**Crystals of space group Fm-3m that contain nitrogen and their calculated density and volume per atom**

VASP calculations at the PBE level were carried out for 13 crystals of space group Fm-3m that contain nitrogen, and the resulting density and volume per atom are tabulated below. The column of mean atomic masses is taken from the formulas and does not stem from the calculations.

```
crystal      density (g/cm³)  volume per atom (Å³)  mean atomic mass (u)
C3N                     3.02                  6.89                    13
YNb3N6                  5.45                 13.77                    45
Ge3N                    6.28                 15.33                    58
Ca2TiAlC6N6             1.77                 18.21                    19
Sr2AlPtC6N6             2.92                 19.66                    35
Rb2ZnGaC6N6             2.42                 19.86                    29
MgTl2PtC6N6             4.04                 20.14                    49
Rb2MgGaC6N6             2.15                 20.33                    26
K2MgGaC6N6              1.67                 20.37                    21
La3N                    7.69                 23.24                   108
Y3N                     4.99                 23.37                    70
Rb2AuPtC6N6             3.16                 23.65                    45
Rb2ScCdC6N6             2.03                 24.74                    30
```

Of all entries, the density is highest for La3N (7.69 g/cm³) and lowest for K2MgGaC6N6 (1.67 g/cm³). Where the mean atomic mass is higher, the density is, as a rule, higher too. Against this trend, the density of Rb2ScCdC6N6 (2.03 g/cm³) is lower than that of C3N (3.02 g/cm³), even though the mean atomic mass of Rb2ScCdC6N6 (30 u) is higher than that of C3N (13 u). That Rb2ScCdC6N6 is less dense than C3N in spite of its heavier atoms is due to the space those atoms occupy. The volume per atom is 24.74 Å³, compared with 6.89 Å³ for C3N, and since density is the mean atomic mass divided by the volume per atom, this is sufficient to make Rb2ScCdC6N6 the less dense crystal. Averaged over the 9 crystals that contain carbon, the density is 2.58 g/cm³. For the other crystals the average is 6.10 g/cm³.